Change in volume per atom and distance to the site's neighbours computed for a set of point defects in crystals that contain silicon

Calculations with PET-OMAD-S in UPET gave the change in volume per atom and distance to the site's neighbours of the 11 point defects in crystals that contain silicon listed here.

| crystal | crystal structure | defect | change in volume (%) | mean distance to neighbours (Å) |
|---|---|---|---|---|
| SiGe3 | Pmn2_1 | B-doped, cell of 32 atoms | -2.83 | 2.113 |
| SiGe2C | Cm | 12.5% Ga | -1.02 | 2.221 |
| Si9Ge | R3m | 3.7% P | -0.27 | 2.368 |
| ZrPtSi2 | Pmn2_1 | Zn-doped, cell of 32 atoms | -0.02 | 2.637 |
| SiGe | I-4m2 | As-doped, −0.8% biaxial strain in the (001) plane, cell of 30 atoms | 0.16 | 2.450 |
| Si4Sn | R-3m | Ga-doped, cell of 30 atoms | 0.38 | 2.424 |
| Ni3Pd2Pt3Si4 | Pm | Ga-doped, cell of 24 atoms | 0.76 | 2.474 |
| Si2GeSn | P3m1 | 25% Bi | 2.00 | 2.685 |
| Si2Ge5 | C2/m | 5% Sb | 2.05 | 2.612 |
| Si4Ge4PbC | Imm2 | 25% Sb | 10.27 | 2.562 |
| WSiC2 | P6_3mc | 25% Bi | 10.93 | 2.515 |

As a tendency, the change in volume per atom was larger for crystals with a larger distance to the site's neighbours. Zn-doped ZrPtSi2 and Ga-doped Ni3Pd2Pt3Si4 did not follow this tendency. Zn-doped ZrPtSi2 had the larger distance to the site's neighbours of the two (2.637 Å against 2.474 Å), but its change in volume per atom of -0.02 % was smaller than the 0.76 % of Ga-doped Ni3Pd2Pt3Si4. The calculated distance to the site's neighbours was largest for Si2GeSn with 25% Bi (2.685 Å) and smallest for B-doped SiGe3 (2.113 Å).